Crystals that contain germanium: volume per atom, minimum optical phonon frequency and density

The table lists volume per atom, minimum optical phonon frequency and density for 10 crystals that contain germanium, calculated with SevenNet-l3i5 in SevenNet 0.13.0. Mean atomic masses are taken from the formulas, not from the calculations.

| crystal | structure | volume per atom (Å³) | mean atomic mass (u) | min. optical phonon at Γ (cm⁻¹) | density (g/cm³) |
|---|---|---|---|---|---|
| SiGePbS6 | P2 | 33.532 | 55.59 | −60.38 | 2.8 |
| Si4Ge3Sn | Pmm2 | 23.188 | 56.12 | 78.75 | 4.0 |
| Cd2Ge2TeS3 | Pmmm | 22.388 | 74.23 | −160.03 | 5.5 |
| SiGe | Pmma | 21.908 | 50.36 | 118.08 | 3.8 |
| Si3Ge | Pm | 21.182 | 39.22 | 86.41 | 3.1 |
| Sr2ReGeO6 | P-3m1 | 13.750 | 53.01 | −97.65 | 6.4 |
| Ge3Sn3N8 | R3 | 13.647 | 49.01 | 89.46 | 6.0 |
| Ge3N4 | P31c | 12.761 | 39.13 | 106.15 | 5.1 |
| Cr2GeO4 | spinel | 12.071 | 34.37 | 128.72 | 4.7 |
| Cr3Fe3Ge2 | Amm2 | 11.964 | 58.60 | 55.71 | 8.1 |

A higher mean atomic mass mostly goes with a lower minimum optical phonon frequency in this set. Against the trend, Si4Ge3Sn, although its mean atomic mass (56.12 u) is higher than that of Sr2ReGeO6 (53.01 u), has a minimum optical phonon frequency of 78.75 cm⁻¹, which is higher than the −97.65 cm⁻¹ of Sr2ReGeO6. The highest minimum optical phonon frequency in the table belongs to Cr2GeO4 (128.72 cm⁻¹), the lowest minimum optical phonon frequency to Cd2Ge2TeS3 (−160.03 cm⁻¹). Although SiGePbS6 and Si4Ge3Sn are close in mean atomic mass, at 55.59 u and 56.12 u, they differ clearly in minimum optical phonon frequency, at −60.38 cm⁻¹ and 78.75 cm⁻¹. Negative phonon frequencies in the table correspond to imaginary modes, and these indicate instability of the structure in this form.